What follows is a table of surface energy and work function for 13 films that contain nickel, computed with PBEsol in GPAW 26.7.0.

```
crystal          crystal structure    film  surface energy (J/m²)  work function (eV)
AlNiRu(001)                   Cmcm   5.7 Å                   2.29                4.66
Ni2CuIr(110)                  Pmmm   8.4 Å                   2.24                5.32
Co2NiSi6(10-10)              P-3m1   9.8 Å                   2.13                5.01
NiPdSi2(010)                Pmc2_1  11.7 Å                   2.03                4.37
ZrNi(010)                     Cmcm  19.7 Å                   1.77                3.66
Sc2InNi2(100)               P4/mbm   3.5 Å                   1.61                3.21
GaNi2As(010)                Pmc2_1  17.0 Å                   1.59                4.62
Ni3S2(0001)                    R32  11.7 Å                   1.54                5.34
LuNiSb(110)           half-Heusler  10.9 Å                   1.54                3.80
NbInNi2(110)                P4/mmm   8.9 Å                   1.45                4.30
YNiBi(110)            half-Heusler   9.0 Å                   1.29                3.56
NiAs2(001)                    C2/c  10.5 Å                   1.21                4.92
CoNiSbAs(11-20)               P3m1   7.4 Å                   1.20                4.78
```

Of all entries, Ni3S2(0001) shows the largest work function, 5.34 eV, and Sc2InNi2(100) the smallest, 3.21 eV. No clear trend links surface energy to work function in this set. Between Sc2InNi2(100) and GaNi2As(010) there is little difference in surface energy (1.61 J/m² vs. 1.59 J/m²), but a clear one in work function (3.21 eV vs. 4.62 eV).